We start with a table of 7 point defects in crystals that contain molybdenum. Its columns show the density of states near the Fermi level, change in volume per atom and distance to the site's neighbours, each calculated with VASP 6.6.1 at the r2SCAN level.

\begin{tabular}{lrrrrr}
\hline
crystal & crystal structure & defect & DOS within 0.4 eV of the Fermi level (states/eV per atom) & change in volume (\%) & mean distance to neighbours (Å) \\
\hline
NbMo & Cmm2 & 16.7\% W & 0.6 & -0.9 & 2.76 \\
W2MoN3 & P-62c & V-doped, cell of 36 atoms & 0.5 & -0.8 & 2.17 \\
TaW2MoN4 & Amm2 & 25\% C & 0.4 & 0.5 & 2.20 \\
TiMoSi2 & Pmn2\_1 & 12.5\% Zr & 0.5 & 1.4 & 2.70 \\
MoSi4C5 & P3m1 & Sb-doped, cell of 40 atoms & 0.2 & 1.9 & 2.09 \\
ZrMoN2 & P-6 & 16.7\% Pb & 0.3 & 2.3 & 2.42 \\
TaWMo2Si8 & Pmmm & 6.25\% In & 0.2 & 2.9 & 2.73 \\
\hline
\end{tabular}

As a rule, crystals with a higher density of states near the Fermi level have a smaller change in volume per atom, though there are exceptions. Compare TiMoSi2 with 12.5% Zr with TaW2MoN4 with 25% C. Although TiMoSi2 with 12.5% Zr has the higher density of states near the Fermi level of the two (0.5 states/eV per atom and 0.4 states/eV per atom), its change in volume per atom of 1.4 % is larger than the 0.5 % of TaW2MoN4 with 25% C.